### Oxygen vacancies: gap between filled and empty levels and defect formation energy

For 6 oxygen vacancies, the table gives the gap between filled and empty levels and defect formation energy as calculated with PBE in GPAW.

```
crystal    crystal structure                                               defect  gap between filled and empty levels (eV)  defect formation energy (eV)
PdSeO3                     –     O vacancy (3-fold site), sheet, cell of 19 atoms                                       0.9                          2.04
Ta2O5                   Cmmm            O vacancy (site 3 of 3), cell of 27 atoms                                       1.1                          2.33
ZnAl2O4               spinel                          O vacancy, cell of 27 atoms                                       2.4                          5.58
SiGeSn2O8                I-4           O vacancy (next to 1 Ge), cell of 23 atoms                                       1.0                          3.08
MgZnO2                   R3m  O vacancy (next to 3 Mg and 1 Zn), cell of 27 atoms                                       1.9                          5.23
Mg3HgO4                 Cmmm  O vacancy (next to 2 Hg and 4 Mg), cell of 31 atoms                                       1.6                          2.20
```

Defect formation energy and gap between filled and empty levels mostly rise together: a higher defect formation energy usually means a larger gap between filled and empty levels. The O vacancy in SiGeSn2O8 and the O vacancy in Mg3HgO4 are an exception. With 3.08 eV against 2.20 eV, the O vacancy in SiGeSn2O8 has the higher defect formation energy, yet its gap between filled and empty levels of 1.0 eV is smaller than the 1.6 eV of the O vacancy in Mg3HgO4. The defect formation energy ranges from 2.04 eV for the O vacancy in PdSeO3 to 5.58 eV for the O vacancy in ZnAl2O4.